## Overview of density and mean nearest-neighbour distance for crystals of three elements

You'll find 18 crystals of three elements listed below together with their density and mean nearest-neighbour distance, each calculated with PBEsol using VASP.

```json
[
  {"crystal": "Mg2TeS (P4/mmm)", "density (g/cm³)": 4.0, "mean nearest-neighbour distance (Å)": 2.781},
  {"crystal": "Sc3AlN4 (P2/m)", "density (g/cm³)": 4.3, "mean nearest-neighbour distance (Å)": 2.158},
  {"crystal": "NiRu3Si8 (Pm-3m)", "density (g/cm³)": 5.7, "mean nearest-neighbour distance (Å)": 2.341},
  {"crystal": "NiAsO3 (R3c)", "density (g/cm³)": 5.8, "mean nearest-neighbour distance (Å)": 1.875},
  {"crystal": "Ba5CdO6 (Pmmm)", "density (g/cm³)": 6.4, "mean nearest-neighbour distance (Å)": 2.616},
  {"crystal": "CdHg2Te3 (I-4m2)", "density (g/cm³)": 7.2, "mean nearest-neighbour distance (Å)": 2.817},
  {"crystal": "TiNbGe2 (Pmmm)", "density (g/cm³)": 7.4, "mean nearest-neighbour distance (Å)": 2.621},
  {"crystal": "Nb3Al7Pt2 (Fmmm)", "density (g/cm³)": 7.6, "mean nearest-neighbour distance (Å)": 2.742},
  {"crystal": "Al5CoW2 (P4/mmm)", "density (g/cm³)": 8.2, "mean nearest-neighbour distance (Å)": 2.642},
  {"crystal": "In3Ag3Sn2 (Pmm2)", "density (g/cm³)": 8.4, "mean nearest-neighbour distance (Å)": 2.891},
  {"crystal": "Cr3Ru3P2 (Pm)", "density (g/cm³)": 8.7, "mean nearest-neighbour distance (Å)": 2.329},
  {"crystal": "InAuSb (Amm2)", "density (g/cm³)": 9.8, "mean nearest-neighbour distance (Å)": 2.847},
  {"crystal": "WMoB4 (R3m)", "density (g/cm³)": 9.9, "mean nearest-neighbour distance (Å)": 1.931},
  {"crystal": "HfTiN2 (P4/nmm)", "density (g/cm³)": 10.1, "mean nearest-neighbour distance (Å)": 2.102},
  {"crystal": "TiTa3Si2 (Fmm2)", "density (g/cm³)": 11.5, "mean nearest-neighbour distance (Å)": 2.577},
  {"crystal": "Ta2VC3 (C2/c)", "density (g/cm³)": 12.0, "mean nearest-neighbour distance (Å)": 2.132},
  {"crystal": "Hf2Ga3Au3 (Amm2)", "density (g/cm³)": 14.0, "mean nearest-neighbour distance (Å)": 2.810},
  {"crystal": "TaNbIr6 (Fm-3m)", "density (g/cm³)": 20.2, "mean nearest-neighbour distance (Å)": 2.746}
]
```

Of all the crystals here, TaNbIr6 has the highest density (20.2 g/cm³) and Mg2TeS the lowest (4.0 g/cm³). Comparing mean nearest-neighbour distance with density across these crystals, I find no recognisable pattern. Compare InAuSb and WMoB4: nearly equal in density (9.8 g/cm³, 9.9 g/cm³), yet clearly apart in mean nearest-neighbour distance (2.847 Å, 1.931 Å).